Calculated density and volume per atom for elemental crystals

The table lists the density and volume per atom of 16 elemental crystals, calculated with MEAM in LAMMPS.

```
crystal,structure,density (g/cm³),volume per atom (Å³)
Ir,P4_2/mnm,21.9,14.591
W,fcc,18.9,16.141
Rh,hcp,12.4,13.732
Pd,Cmcm,11.5,15.416
Pb,fcc,11.3,30.322
Ag,bcc,10.9,16.506
Mo,bcc,10.2,15.577
Mo,fcc,10.1,15.717
Cu,bcc,9.1,11.586
Ni,I4/mmm,8.8,11.018
Co,I-43m,8.8,11.178
Ni,P6/mmm,8.8,11.134
Fe,I-43m,7.8,11.949
Ti,P6/mmm,4.5,17.748
Y,fcc,4.4,33.501
C,I4/mmm,3.3,6.000
```

The largest volume per atom is found for Y and the smallest for C, with 33.501 Å³ and 6.000 Å³. In this table, the volume per atom and the density show no clear relation. The density of a crystal follows from the mean atomic mass over the volume per atom. A mass in u divided by a volume in Å³, times 1.6605, yields the density in g/cm³.